## Calculated effective hole mass and band gap of crystals of four elements

For 8 crystals of four elements, the table gives the effective hole mass and band gap as calculated with revPBE in SIESTA. We relax the crystal structures with PBEsol before these calculations. In most cases, the band gaps from revPBE come out smaller than measured. Keep in mind that the calculations do not tell us which of these crystals can be made. Some of them exist only on paper.

| crystal | structure | hole mass (mₑ) | band gap (eV) |
|---|---|---|---|
| YScGaN3 | P3m1 | 0.6 | 0.802 |
| Ba2TaAlO6 | P4/mmm | 1.4 | 0.896 |
| Zr2HfSi3O12 | P2 | 2.4 | 4.782 |
| LaYGa2O6 | P4/mmm | 0.9 | 3.110 |
| YSc3InN5 | Cmcm | 0.4 | 0.414 |
| Y2Sc2GaN5 | Cm | 0.6 | 0.712 |
| Cs2Pb2I3Br3 | Pmm2 | 0.1 | 1.486 |
| Li2TaNbO6 | R-3 | 1.7 | 2.813 |

Of all crystals in the table, Zr2HfSi3O12 has the largest effective hole mass (2.4 mₑ) and Cs2Pb2I3Br3 the smallest (0.1 mₑ). In most cases, a larger effective hole mass goes together with a larger band gap.

The tendency does not hold for Y2Sc2GaN5 and Cs2Pb2I3Br3. With 0.6 mₑ against 0.1 mₑ, Y2Sc2GaN5 has the larger effective hole mass, yet its band gap (0.712 eV) is smaller than that of Cs2Pb2I3Br3 (1.486 eV). A mean effective hole mass of 1.6 mₑ holds for the 4 crystals that contain oxygen, against 0.4 mₑ for the remaining ones.